### Substitution energy, change in volume per atom and distance to the site's neighbours in point defects in crystals that contain titanium

The table holds calculated substitution energy, change in volume per atom and distance to the site's neighbours. It covers 15 point defects in crystals that contain titanium. The calculations used PET-OMat-S in UPET 0.3.1.

| crystal | crystal structure | defect | substitution energy (eV) | change in volume (%) | mean distance to neighbours (Å) |
|---|---|---|---|---|---|
| TiAs | NiAs type | Co-doped, −0.8% biaxial strain in the (0001) plane, cell of 36 atoms | 2.0 | -1.6 | 2.4957 |
| Ti | hcp | Ni-doped, cell of 36 atoms | -0.1 | -1.2 | 2.8527 |
| TiN | rock salt | Cr-doped, cell of 32 atoms | 2.8 | -0.7 | 2.0983 |
| Ti3Se4 | P6_3/m | P-doped, cell of 28 atoms | 0.9 | -0.3 | 2.4727 |
| Ti2RuRe | Heusler | Cr-doped, cell of 32 atoms | 0.9 | -0.2 | 2.6985 |
| TiAlCo2 | Heusler | Ga-doped, cell of 32 atoms | 0.4 | 0.0 | 2.5313 |
| Ti3AlCo4 | Im-3m | Ge-doped, cell of 32 atoms | 0.6 | 0.0 | 2.5456 |
| ZrHfTi2S8 | Pm | Ta-doped, cell of 24 atoms | 0.8 | 0.2 | 2.5419 |
| TiAu4 | I4/m | Mo-doped, cell of 30 atoms | 2.7 | 0.2 | 2.8955 |
| TiCrN2 | R-3m | W-doped, cell of 28 atoms | 3.7 | 0.4 | 2.1503 |
| Ti5Ge3 | P6_3/mcm | Ta-doped, cell of 32 atoms | 0.5 | 0.5 | 2.6948 |
| TiCrP | P-62m | Cu-doped, cell of 27 atoms | 0.9 | 0.5 | 2.6545 |
| TiAl3 | I4/mmm | Hg-doped, cell of 36 atoms | 1.0 | 1.2 | 2.8701 |
| SrTiO3 | cubic perovskite | Ta-doped, cell of 40 atoms | 0.2 | 1.3 | 1.9840 |
| BaCaTi2O6 | Amm2 | Cs-doped, cell of 40 atoms | 4.6 | 1.4 | 2.9665 |

Cs-doped BaCaTi2O6 has the highest substitution energy in the table, 4.6 eV. Ni-doped Ti has the lowest substitution energy, -0.1 eV. No consistent relation between the substitution energy and the distance to the site's neighbours appears in this set. Each defect is neutral. Its energy assumes atoms are exchanged with the pure elements.